### Crystals that contain magnesium compared by minimum optical phonon frequency and elastic constant C44

The table below lists the minimum optical phonon frequency and elastic constant C44 of 9 crystals that contain magnesium, all calculated with r2SCAN in the unnamed code.

<table>
<tr><th>crystal</th><th>structure</th><th>min. optical phonon at Γ (cm⁻¹)</th><th>C44 (GPa)</th></tr>
<tr><td>MgSiO3</td><td>R-3</td><td>289.4</td><td>109</td></tr>
<tr><td>MgIn2O4</td><td>spinel</td><td>86.5</td><td>78</td></tr>
<tr><td>MgSnO3</td><td>R-3</td><td>159.7</td><td>77</td></tr>
<tr><td>MgSiAs2</td><td>I-42d</td><td>85.8</td><td>48</td></tr>
<tr><td>Mg2Ni3N</td><td>R-3m</td><td>-304.5</td><td>36</td></tr>
<tr><td>MgHg4S5</td><td>I-4m2</td><td>18.3</td><td>24</td></tr>
<tr><td>MgZnHgO3</td><td>P3m1</td><td>23.5</td><td>14</td></tr>
<tr><td>MgCd3Se2S2</td><td>P3m1</td><td>29.0</td><td>14</td></tr>
<tr><td>Mg3TeSeS</td><td>P3m1</td><td>26.7</td><td>13</td></tr>
</table>

Broadly, the crystals with a higher elastic constant C44 are the ones with a higher minimum optical phonon frequency, though there are exceptions. One exception is Mg2Ni3N compared with Mg3TeSeS: the elastic constant C44 of Mg2Ni3N is higher (36 GPa against 13 GPa), but its minimum optical phonon frequency is lower, at -304.5 cm⁻¹ against 26.7 cm⁻¹. For the 3 crystals that contain sulfur, the mean elastic constant C44 is 17 GPa. For all the others it is 60 GPa.

Negative entries in the phonon table are the usual way of listing imaginary frequencies, so any of them means this form of the structure is not stable.